Crystals of space group P6_3/mmc that contain oxygen and their calculated band gap, volume per atom and density

For 8 crystals of space group P6_3/mmc that contain oxygen, the table reports band gap, volume per atom and density as obtained from calculations with PBEsol+D3. These calculations were carried out in SIESTA 5.4.2. The mean atomic mass is included for reference. It is obtained from the formula rather than computed.

| crystal | band gap (eV) | volume per atom (Å³) | mean atomic mass (u) | density (g/cm³) |
|---|---|---|---|---|
| AlCuO2 | 1.98 | 9.79 | 31 | 5.20 |
| AlAuO2 | 0.71 | 10.99 | 64 | 9.67 |
| SiO2 | 6.10 | 17.34 | 20 | 1.92 |
| Ag2CO3 | 0.67 | 13.18 | 46 | 5.79 |
| GaAgO2 | 0.67 | 11.88 | 52 | 7.32 |
| AlAgO2 | 1.54 | 10.88 | 42 | 6.37 |
| Na2CO3 | 3.37 | 11.94 | 18 | 2.46 |
| Zn2In2O5 | 0.85 | 12.92 | 49 | 6.29 |

The data show a tendency for the band gap and the mean atomic mass to move in opposite directions. A crystal with a larger band gap mostly has a lower mean atomic mass. One exception concerns AlAuO2 and Ag2CO3. Of the two, AlAuO2 has the larger band gap, at 0.71 eV compared with 0.67 eV. Its mean atomic mass of 64 u is nevertheless higher than the 46 u found for Ag2CO3. The series AlCuO2 1.98 eV, AlAgO2 1.54 eV, AlAuO2 0.71 eV differs only in one element, taken from successive rows of one group. Along it, the band gap decreases at each step. A mean band gap of 0.96 eV is found for the 3 crystals that contain silver. The other crystals give a mean of 2.60 eV.